Using VASP with PBEsol, we computed the formation energy, density and mean nearest-neighbour distance of 8 crystals of four elements, and the table reports the results.

```
crystal,formation energy (eV/atom),density (g/cm³),mean nearest-neighbour distance (Å)
Fe8Co4NiPd3 (Pmm2),0.04,9.39,2.475
Fe5Co6NiPt2 (P4mm),-0.03,11.16,2.422
CsLi2CuS2 (P-6m2),-0.16,3.45,2.852
TiTa2VSi8 (Cm),-0.44,6.74,2.478
Hf2Sn2SeS7 (Cm),-0.93,5.38,2.537
Zr4CuAuSe8 (F-43m),-1.06,6.40,2.507
TaFeSe2O2 (Cmmm),-1.19,7.54,2.159
La2AlRuO6 (Fm-3m),-2.78,7.34,2.042
```

The density and the mean nearest-neighbour distance broadly move in opposite directions: a higher density usually goes with a smaller mean nearest-neighbour distance. Compared with La2AlRuO6, Fe8Co4NiPd3 has a higher density (9.39 g/cm³ versus 7.34 g/cm³) but a mean nearest-neighbour distance that is larger (2.475 Å versus 2.042 Å), contrary to the general tendency. The mean nearest-neighbour distance ranges from 2.042 Å for La2AlRuO6 to 2.852 Å for CsLi2CuS2.